## Lattice parameter c, density and mean nearest-neighbour distance for a set of crystals of space group P4/mbm that contain gallium

For 7 crystals of space group P4/mbm that contain gallium, the lattice parameter c, density and mean nearest-neighbour distance were calculated with r2SCAN in VASP 6.6.1 and collected in the table below. No calculation was needed for the mean atomic mass, which followed from the formula.

```
crystal,c (Å),density (g/cm³),mean atomic mass (u),mean nearest-neighbour distance (Å)
Hf3Ga2,3.6524,11.78,135,2.680
Zr3Ga2,3.7067,6.89,83,2.714
MgSc2Ga2,3.8477,4.24,51,2.701
LiSc2Ga2,4.1104,4.08,47,2.709
Ga2Mo3,3.3511,9.37,85,2.525
Ta3Ga2,3.4991,13.77,136,2.558
Li2Ga5,2.8133,5.26,52,2.694
```

At the two ends of the range of lattice parameter c stood LiSc2Ga2 with 4.1104 Å and Li2Ga5 with 2.8133 Å. In most pairs of crystals, the one with the larger mean nearest-neighbour distance also had the larger lattice parameter c. An example that did not follow was Li2Ga5 against Ta3Ga2. The mean nearest-neighbour distance was 2.694 Å for Li2Ga5 and 2.558 Å for Ta3Ga2, yet the lattice parameter c of Li2Ga5 (2.8133 Å) was smaller than that of Ta3Ga2 (3.4991 Å). MgSc2Ga2 and Li2Ga5 showed that a similar mean nearest-neighbour distance (2.701 Å against 2.694 Å) need not mean a similar lattice parameter c: they had 3.8477 Å and 2.8133 Å.